For 6 sheets that contain tungsten, the table gives the effective hole mass, layer spacing and energy above the bulk. These are calculated values, obtained with PBE+D3(BJ) in GPAW 26.7.0.

| crystal | form | hole mass (mₑ) | layer spacing (Å) | energy above the bulk (J/m²) |
|---|---|---|---|---|
| WMoO4 | 2 layers | 0.5 | 5.018 | 0.48 |
| WS2 | 2 layers | 0.9 | 6.069 | 0.57 |
| W3SeS5 | 2 layers | 1.0 | 6.156 | 0.58 |
| WMoSeS3 | 3 layers | 1.0 | 6.158 | 0.59 |
| WMoSe4 | 3 layers | 0.9 | 6.392 | 0.60 |
| W3Se2S4 | 2 layers | 1.0 | 6.185 | 0.60 |

The layer spacing mostly follows the energy above the bulk. Crystals whose energy above the bulk is higher generally show a larger layer spacing.